Transverse speed of sound and lattice parameter c of crystals of the NiAs type

Here we look at 17 crystals of the NiAs type. Their transverse speed of sound and lattice parameter c, given in the table, come from calculations with PET-OMat-S carried out in UPET 0.3.1.

```
crystal  transverse speed of sound (km/s)  c (Å)
AuBi                                 0.67  5.688
InBi                                 0.85  7.583
PtPb                                 1.26  5.526
GeSn                                 1.34  7.017
GaAs                                 1.38  6.598
RhPb                                 1.73  5.789
SmTe                                 1.78  7.710
NiTe                                 2.00  5.295
AlAg                                 2.03  8.978
CoAg                                 2.14  9.141
YSb                                  2.48  7.492
HfSe                                 2.89  7.518
AlRh                                 2.94  7.914
TiAs                                 3.06  6.174
ZrSe                                 3.48  7.577
ZrS                                  4.27  7.237
MoC                                  5.07  5.701
```

No clear connection between the lattice parameter c and the transverse speed of sound can be read from these values. The transverse speed of sound is highest for MoC, at 5.07 km/s, and lowest for AuBi, at 0.67 km/s. A similar lattice parameter c does not guarantee a similar transverse speed of sound. For RhPb and MoC the lattice parameter c is 5.789 Å and 5.701 Å, but the transverse speed of sound is 1.73 km/s and 5.07 km/s.